The bulk modulus and density of 12 crystals that contain lithium follow, all computed in UPET with PET-OMAD-S.

| crystal | structure | bulk modulus (GPa) | density (g/cm³) |
|---|---|---|---|
| LiMg3 | Fm-3m | 30.7 | 1.6 |
| LiAlS2 | R3m | 43.5 | 2.1 |
| Li9Ge4 | P6_3/mmc | 34.6 | 3.0 |
| LiIr | WC type | 148.7 | 12.6 |
| Na3LiBr4 | Pm-3m | 22.0 | 3.3 |
| Ba2Li2Cd3Sn3 | Cm | 33.8 | 6.2 |
| Li3Ge | Fm-3m | 33.5 | 2.6 |
| Li2AlPd | F-43m | 70.7 | 4.5 |
| Li4Hf2TaV | Pmm2 | 62.1 | 7.2 |
| Li3LaAg4 | Im-3m | 37.6 | 6.2 |
| LiCuS | half-Heusler | 75.7 | 4.2 |
| LiTaO3 | R3c | 128.0 | 7.5 |

Across the table, densities and bulk moduli mostly rise together. Not every pair follows the rule. The density of Na3LiBr4 is higher than that of LiAlS2, 3.3 g/cm³ against 2.1 g/cm³, yet its bulk modulus, 22.0 GPa, is lower than that of LiAlS2, 43.5 GPa. Of all entries, LiMg3 shows the lowest density, 1.6 g/cm³, and LiIr the highest density, 12.6 g/cm³.